# Crystals that contain lead and their effective electron mass and band gap

The table below lists the effective electron mass and band gap of 6 crystals that contain lead, as calculated with LAK in VASP. The underlying structures are those obtained from an earlier relaxation with r2SCAN. The column for mean atomic mass follows from the formula of each crystal and does not depend on the calculations.

```
crystal      structure  mean atomic mass (u)  electron mass (mₑ)  band gap (eV)
Mg2PbS3O12      P6_3/m                    30                 1.5            4.8
ZrSn2Pb3O9        Cmmm                    73                 0.3            3.3
ZrHfPb2O6         Amm2                    78                 0.4            3.3
Pb2CBr2O3       P4/mbm                    79                 0.5            3.5
ZnPb2S3           Immm                    96                 0.3            0.7
CdHgPbTe2Se         Cm                   142                 0.3            1.0
```

As a rule, those crystals whose band gap is larger also have an effective electron mass that is larger. Of all the entries, Mg2PbS3O12 shows the largest band gap (4.8 eV) and ZnPb2S3 the smallest (0.7 eV).